## Minimum direct gap and volume per atom in crystals that contain rhodium

The values in the following table are the minimum direct gap and volume per atom of 10 crystals that contain rhodium. I obtained them from r2SCAN calculations carried out in GPAW.

| crystal | structure | minimum direct gap (eV) | volume per atom (Å³) |
|---|---|---|---|
| Li2InRhO4 | P-3m1 | 0.759 | 12.71 |
| ScRhTe | half-Heusler | 0.800 | 20.67 |
| Li2GaRhO4 | P-3m1 | 1.152 | 11.43 |
| CdRh2O4 | spinel | 1.203 | 12.30 |
| NbRhO4 | I4_1md | 1.253 | 11.24 |
| LiScRhSb | F-43m | 1.295 | 16.55 |
| TaRhO4 | I4_1md | 1.327 | 11.30 |
| ZnRh2O4 | spinel | 1.335 | 11.16 |
| Li2ScRhO4 | P-3m1 | 1.669 | 12.25 |
| TiRhAs | half-Heusler | 1.993 | 16.83 |

No crystal here exceeds the volume per atom of ScRhTe, which is 20.67 Å³, and none falls below that of ZnRh2O4, which is 11.16 Å³. Between volume per atom and minimum direct gap there is no evident link in these data. Among the crystals that contain oxygen, 7 in all, the volume per atom averages 11.77 Å³. The remaining crystals average 18.02 Å³.